The table that follows gathers 8 point defects in crystals that contain chlorine together with their maximum gap near the Fermi level and maximum shift of a host atom. The values are not measured but calculated, with PBEsol as implemented in the unnamed code.

| crystal | crystal structure | defect | max. gap near the Fermi level (eV) | max. shift of a host atom (Å) |
|---|---|---|---|---|
| Cd2PCl | R3m | Cl vacancy, cell of 27 atoms | 0.381 | 0.84 |
| CdHClO | P6_3mc | Cd interstitial, cell of 33 atoms | 1.068 | 2.24 |
| Na2MnCl4 | Pbam | Cu interstitial, cell of 29 atoms | 1.501 | 0.53 |
| K2PtCl4 | P4/mmm | K vacancy, cell of 27 atoms | 1.904 | 0.15 |
| LiCl | Immm | Cl interstitial, +1.5% biaxial strain in the (110) plane, cell of 55 atoms | 3.746 | 0.76 |
| Na6BrCl5 | C2/m | Br-on-Cl antisite (site 1 of 3), cell of 36 atoms | 4.465 | 0.07 |
| KClO3 | P2_1/m | K vacancy, cell of 39 atoms | 5.380 | 0.31 |
| Li5BrCl4 | I4/mmm | Br-on-Cl antisite (site 2 of 2), cell of 50 atoms | 5.723 | 0.09 |

No crystal in the table exceeds the Br-on-Cl antisite in Li5BrCl4 in maximum gap near the Fermi level (5.723 eV), and none falls below the Cl vacancy in Cd2PCl (0.381 eV). Looking down the table, I see that the crystals with a larger maximum shift of a host atom mostly show a smaller maximum gap near the Fermi level. Consider the Cd interstitial in CdHClO and the Cl vacancy in Cd2PCl. The maximum shift of a host atom is 2.24 Å for the Cd interstitial in CdHClO and 0.84 Å for the Cl vacancy in Cd2PCl, so the Cd interstitial in CdHClO has the larger maximum shift of a host atom. Its maximum gap near the Fermi level, however, is larger: 1.068 eV, as against 0.381 eV.